Fermi velocity and density of states near the Fermi level in a set of crystals with the fcc structure

This table presents the Fermi velocity and density of states near the Fermi level of 11 crystals with the fcc structure. The values were computed with PBEsol using FLEUR MaX-R8.1. All calculations start from geometries that had been relaxed with LDA.

| crystal | mean Fermi velocity (×10⁵ m/s) | DOS within 0.2 eV of the Fermi level (states/eV per atom) |
|---|---|---|
| Ag | 14.36 | 0.26 |
| Cu | 10.98 | 0.29 |
| Si | 18.60 | 0.41 |
| Ir | 8.16 | 0.88 |
| Ru | 7.13 | 1.02 |
| Co | 3.85 | 1.10 |
| Rh | 6.43 | 1.22 |
| Fe | 3.87 | 1.55 |
| Ni | 2.99 | 1.57 |
| Pt | 4.53 | 1.70 |
| Pd | 3.09 | 2.05 |

As a rule, those crystals whose Fermi velocity is higher have a density of states near the Fermi level that is lower. Not every pair follows the trend. Pt, whose Fermi velocity is higher than that of Co (4.53 ×10⁵ m/s versus 3.85 ×10⁵ m/s), has a density of states near the Fermi level of 1.70 states/eV per atom, which is higher than the 1.10 states/eV per atom found for Co. The extremes of the density of states near the Fermi level in this set are Pd, at 2.05 states/eV per atom, and Ag, at 0.26 states/eV per atom, the former being the highest and the latter the lowest.